**On the transverse speed of sound and minimum direct gap of crystals of space group R3m that contain oxygen**

Below are transverse speed of sound and minimum direct gap of 7 crystals of space group R3m that contain oxygen, all computed with PBEsol using VASP.

| crystal | transverse speed of sound (km/s) | minimum direct gap (eV) |
|---|---|---|
| Al2O3 | 5.5 | 4.069 |
| ScInO3 | 3.3 | 2.223 |
| MgGa3InCdO8 | 3.2 | 1.908 |
| HfSnO3 | 2.7 | 2.618 |
| MgZnCd2O4 | 2.2 | 0.254 |
| RbBrO3 | 1.8 | 3.702 |
| CsNO3 | 1.2 | 3.179 |

Values of minimum direct gap run from 0.254 eV (MgZnCd2O4) up to 4.069 eV (Al2O3). In this set, the minimum direct gap does not follow the transverse speed of sound in any clear way.